Crystals of space group Amm2: density, shear modulus, mean nearest-neighbour distance and bulk modulus

With MACE-MPA-0 in MACE, we calculate the density, shear modulus, mean nearest-neighbour distance and bulk modulus of 12 crystals of space group Amm2 and list them below.

| crystal | density (g/cm³) | shear modulus (GPa) | mean nearest-neighbour distance (Å) | bulk modulus (GPa) |
|---|---|---|---|---|
| Mg4TeS3 | 2.572 | 14 | 2.52 | 48 |
| ScNbGe2O6 | 4.400 | 24 | 1.95 | 77 |
| Ba3Ca3Hg4 | 5.994 | 9 | 3.34 | 22 |
| Ba2Sr2RuMoO8 | 6.013 | 41 | 2.19 | 99 |
| SiSn3C4 | 6.043 | 61 | 2.04 | 153 |
| K2TaBiO6 | 6.461 | 61 | 2.17 | 85 |
| Ti3Ni5 | 7.191 | 51 | 2.49 | 155 |
| Zr3HfTi2N6 | 7.661 | 128 | 2.20 | 265 |
| Hf3Ti3Al2Ni | 8.175 | 55 | 2.67 | 124 |
| Zr3Ru2WSi3 | 8.434 | 90 | 2.58 | 191 |
| MnFeNi2PdPt3 | 13.722 | 85 | 2.68 | 199 |
| W3MoC4 | 14.076 | 227 | 2.19 | 459 |

W3MoC4 has the highest shear modulus in the table, 227 GPa, and Ba3Ca3Hg4 has the lowest shear modulus, 9 GPa. The shear modulus and the bulk modulus mostly go up together in this table. K2TaBiO6 and Ti3Ni5 break the tendency. The shear modulus is higher for K2TaBiO6 (61 GPa, against 51 GPa), while the bulk modulus is lower for K2TaBiO6 (85 GPa, against 155 GPa).